### Computed minimum direct gaps of crystals of space group Cm

Below are 14 crystals of space group Cm. Their minimum direct gaps come from calculations with rSCAN, run in GPAW. The atomic positions and cell shapes had already been relaxed with r2SCAN. The present calculations start from those structures. Keep in mind that the mean atomic mass is fixed by the formula. It is not an outcome of the calculations.

```
crystal     mean atomic mass (u)  minimum direct gap (eV)
In3AsP2                    80.22                      0.7
Mg3Zn3Se5S                 58.00                      2.3
Mg2ZnCdTe4                 92.10                      1.9
Y2ScInN4                   49.20                      1.7
AlGa3As3P                  61.49                      1.4
SiGe7                      67.06                      0.2
Ta3SbN4O4                  65.39                      2.8
Y2SiGeO7                   35.50                      5.1
CsGeBr2Cl                  80.16                      1.6
Si3Ge4Sn                   61.69                      0.2
Ta3NbN4O4                  62.98                      2.6
Ta3VN4O4                   59.48                      1.8
Ta3BiN4O4                  72.65                      1.8
Al6GaAs6N                  49.65                      1.1
```

The 5 crystals that contain oxygen have a mean minimum direct gap of 2.8 eV. For the rest, the mean is 1.2 eV. The minimum direct gap and the mean atomic mass show no clear relation in this table.